Computed densities of states near the Fermi level for a set of crystals of two elements

The 10 crystals of two elements below are listed with their densities of states near the Fermi level, computed by PBE in FLEUR MaX-R8.1. The column of mean atomic mass is obtained directly from the composition.

| crystal | structure | DOS within 0.2 eV of the Fermi level (states/eV per atom) | mean atomic mass (u) |
|---|---|---|---|
| FeSi2 | P4/mmm | 0.376 | 37 |
| Al3Ga2 | C2/m | 0.405 | 44 |
| P2Te | P6_3/mmc | 0.555 | 63 |
| Zn5Sn | R32 | 0.264 | 74 |
| NbGa2 | P6_222 | 0.711 | 77 |
| NbMo | CsCl type | 0.588 | 94 |
| WN | wurtzite | 0.699 | 99 |
| PtMo3 | Pm-3n | 1.066 | 121 |
| Pt4Ru | I4/mmm | 1.250 | 176 |
| GeBi4 | I4/mmm | 0.590 | 182 |

- Pt4Ru has the highest density of states near the Fermi level in the table, 1.250 states/eV per atom. The lowest is that of Zn5Sn, 0.264 states/eV per atom.
- Crystals with a higher mean atomic mass tend to have a higher density of states near the Fermi level.
- Counter to this, Zn5Sn combines a higher mean atomic mass than Al3Ga2 (74 u against 44 u) with a lower density of states near the Fermi level (0.264 states/eV per atom against 0.405 states/eV per atom).